Below are 7 point defects in crystals that contain oxygen with their maximum gap near the Fermi level, change in volume per atom and distance to the site's neighbours, as calculated in the unnamed code with HSE06.

```
crystal  crystal structure                      defect  max. gap near the Fermi level (eV)  change in volume (%)  mean distance to neighbours (Å)
Li2O                  Pnma  Rb-doped, cell of 48 atoms                                 6.5                   8.6                             2.48
SrZrO3                Pnma   S-doped, cell of 40 atoms                                 4.6                   2.8                             2.42
Al2O3                 Pbcn  Hg-doped, cell of 40 atoms                                 4.2                   3.7                             2.18
MgO              rock salt  Pb-doped, cell of 54 atoms                                 3.9                   4.1                             2.34
SrSnO3                Imma                     2.78% S                                 3.0                   2.1                             2.36
ScVO4               I4_1/a  Ag-doped, cell of 24 atoms                                 2.2                   0.7                             1.94
Bi2SeO2             I4/mmm                    7.69% Te                                 1.0                   0.8                             3.57
```

Of all crystals in the table, Rb-doped Li2O has the largest maximum gap near the Fermi level (6.5 eV) and Bi2SeO2 with 7.69% Te the smallest maximum gap near the Fermi level (1.0 eV). On the whole, the change in volume per atom and the maximum gap near the Fermi level go up together: a larger change in volume per atom tends to come with a larger maximum gap near the Fermi level. Pb-doped MgO and S-doped SrZrO3 go the other way. Although the change in volume per atom of Pb-doped MgO (4.1 %) is larger than that of S-doped SrZrO3 (2.8 %), the maximum gap near the Fermi level of Pb-doped MgO (3.9 eV) is smaller than that of S-doped SrZrO3 (4.6 eV).